### Table of band gap and ionisation energy for films with (0001) faces that contain oxygen

For 16 films with (0001) faces that contain oxygen, the band gap and ionisation energy were calculated with PBE in VASP and are given in the table.

| crystal | crystal structure | film | band gap (eV) | ionisation energy (eV) |
|---|---|---|---|---|
| TiZnO3(0001) | R-3 | 4.7 Å | 2.83 | 5.997 |
| SnO2(0001) | P3_221 | 12.8 Å | 1.44 | 7.366 |
| ScIn3O6(0001) | – | 10 Å, Sc at the surface | 1.93 | 6.448 |
| Rh2O3(0001) | R-3c | 18.7 Å | 0.46 | 4.957 |
| MgCdSn2O6(0001) | – | 10 Å, Cd at the surface | 2.08 | 5.759 |
| Ga3InO6(0001) | – | 9 Å, In at the surface | 1.66 | 5.354 |
| In2O3(0001) | R-3c | 12.3 Å | 1.22 | 6.252 |
| Ni2O3(0001) | R-3c | 4.4 Å | 0.37 | 5.423 |
| Al2GaBiO6(0001) | – | 9 Å, Bi at the surface | 3.34 | 4.444 |
| La2O3(0001) | P-3m1 | 12.4 Å | 4.04 | 5.557 |
| Ga2O3(0001) | – | 9 Å, Ga at the surface | 2.61 | 6.828 |
| Mg3Zn2O5(0001) | – | 11 Å, Zn at the surface | 2.01 | 5.819 |
| SiO2(0001) | P3_121 | 7.3 Å | 3.51 | 8.431 |
| MgGeO3(0001) | R-3 | 9.3 Å | 3.64 | 5.795 |
| Lu2O3(0001) | P-3m1 | 5.8 Å | 3.61 | 6.619 |
| GeO2(0001) | P3_121 | 13.4 Å | 3.21 | 8.345 |

Of all entries, La2O3(0001) has the largest band gap, at 4.04 eV, and Ni2O3(0001) the smallest, at 0.37 eV. Sorting by ionisation energy gives no recognisable order in band gap. Compare MgCdSn2O6(0001) and MgGeO3(0001): ionisation energy 5.759 eV and 5.795 eV, band gap 2.08 eV and 3.64 eV. Similar in one, clearly apart in the other.